We calculated the outward shift of the neighbours and density of states near the Fermi level of 19 point defects in crystals that contain aluminium with r2SCAN, using VASP, and collected the results in the table.

```
crystal      crystal structure                                                             defect  mean outward shift of neighbours (Å)  DOS within 0.4 eV of the Fermi level (states/eV per atom)
Al3InC3                  P-6m2                         Al vacancy (4-fold site), cell of 27 atoms                                  0.84                                                       0.20
Ti2AlC                P6_3/mmc                                 Al-on-C antisite, cell of 32 atoms                                  0.24                                                       0.44
Zr2AlC                P6_3/mmc                                       Zr vacancy, cell of 31 atoms                                  0.15                                                       0.48
Al6Cu3Pt                  P3m1                  Al-on-Cu antisite (site 2 of 3), cell of 30 atoms                                  0.05                                                       0.25
Al3PN2                    P3m1                          N vacancy (site 1 of 4), cell of 35 atoms                                  0.02                                                       0.12
HfNbAlC                  P-3m1                         C vacancy (next to 6 Nb), cell of 31 atoms                                  0.02                                                       0.44
TiAl2                     Pmmn                                Al-on-Ti antisite, cell of 24 atoms                                  0.01                                                       0.60
TaNbAl12Mo2               Pmmm                                Al-on-Mo antisite, cell of 32 atoms                                  0.01                                                       0.36
Ti3Al8Mo                  Imm2                  Ti-on-Al antisite (site 1 of 8), cell of 24 atoms                                  0.00                                                       0.53
Al5W                    P6_322                                        W vacancy, cell of 47 atoms                                  0.00                                                       0.22
TiAl6Mo                   C2/m  Mo-on-Al antisite (next to 8 Al, 2 Mo and 2 Ti), cell of 24 atoms                                  0.00                                                       0.38
NbAlRu2                Heusler                                       Nb vacancy, cell of 31 atoms                                 -0.01                                                       0.41
TiAl3                     C2/m                       Al vacancy (next to 12 Al), cell of 23 atoms                                 -0.02                                                       0.59
Al2Cu                    P-3m1                                       Al vacancy, cell of 26 atoms                                 -0.02                                                       0.29
Al2Rh                   P4/mmm                                       Rh vacancy, cell of 23 atoms                                 -0.03                                                       0.36
ScAl2P3                  P-6m2                                Al-on-Sc antisite, cell of 24 atoms                                 -0.04                                                       0.19
La3Al11                   Immm                         La vacancy (site 2 of 2), cell of 27 atoms                                 -0.04                                                       0.34
Al2Ni                CdI2 type                                       Ni vacancy, cell of 26 atoms                                 -0.07                                                       0.43
Al2AgPd                Heusler                                       Ag vacancy, cell of 31 atoms                                 -0.14                                                       0.20
```

Sorting by density of states near the Fermi level does not sort the crystals by outward shift of the neighbours in any clear way, so the two seem unrelated in this table. The outward shift of the neighbours ranges from -0.14 Å for the Ag vacancy in Al2AgPd up to 0.84 Å for the Al vacancy in Al3InC3.